This table covers 6 point defects in crystals that contain carbon. The change in volume per atom, maximum gap near the Fermi level and distance to the site's neighbours shown for each were computed with rev-vdW-DF2, and the runs were done in VASP.

```
crystal	crystal structure	defect	change in volume (%)	max. gap near the Fermi level (eV)	mean distance to neighbours (Å)
CdCN2	R-3m	25% Ga	-3.670	0.65	2.2688
GeSiC2	P-6m2	Bi-doped, cell of 36 atoms	6.426	0.80	2.1578
H6C6Br3N	P2_1/m	I-doped, cell of 32 atoms	2.054	3.35	2.1170
SiC	P6_3mc	25% B	-5.208	0.55	1.9168
C	R-3m	12.5% B	0.939	0.66	1.4982
PbC2O4	P-1	N-doped, cell of 28 atoms	-0.037	1.12	1.3079
```

There is a tendency for the change in volume per atom and the maximum gap near the Fermi level to rise together, so a larger change in volume per atom usually comes with a larger maximum gap near the Fermi level. One exception is Bi-doped GeSiC2, with a change in volume per atom of 6.426 % and a maximum gap near the Fermi level of 0.80 eV, compared with I-doped H6C6Br3N, with a change in volume per atom of 2.054 % and a maximum gap near the Fermi level of 3.35 eV. Its change in volume per atom is larger, but its maximum gap near the Fermi level is smaller. The maximum gap near the Fermi level spans from 0.55 eV for SiC with 25% B to 3.35 eV for I-doped H6C6Br3N.